This entry collects 9 silver-doped crystals. For each one I list the change in volume per atom and distance to the site's neighbours, calculated in VASP at the r2SCAN level.

```
crystal	crystal structure	defect	change in volume (%)	mean distance to neighbours (Å)
Mg	hcp	Ag-doped, cell of 36 atoms	-1.496	3.09
Mg2Ge	antifluorite	Ag-doped, cell of 24 atoms	-0.394	2.78
AuPt3	Cmmm	Ag-doped, cell of 32 atoms	-0.138	2.81
Ti3Au	Pm-3n	Ag-doped, cell of 32 atoms	0.234	2.86
Pt	fcc	Ag-doped, cell of 27 atoms	0.294	2.79
ZnSnSb2	I-42d	Ag-doped, cell of 32 atoms	0.365	2.69
Mg2C	antifluorite	Ag-doped, cell of 24 atoms	0.989	2.46
ScNi2	cubic Laves	Ag-doped, cell of 24 atoms	2.696	2.52
K2NaAlF6	Fm-3m	Ag-doped, cell of 40 atoms	3.300	2.31
```

I get the smallest change in volume per atom for Ag-doped Mg (-1.496 %) and the largest change in volume per atom for Ag-doped K2NaAlF6 (3.300 %). The distance to the site's neighbours and the change in volume per atom tend to move in opposite directions in this table, although a few rows break the pattern.

I note Ag-doped Ti3Au as an exception. Against Ag-doped Mg2Ge, it has the larger distance to the site's neighbours (2.86 Å against 2.78 Å), while its change in volume per atom is larger (0.234 % against -0.394 %). The 3 crystals that contain magnesium have a mean change in volume per atom of -0.300 %, the others one of 1.125 %.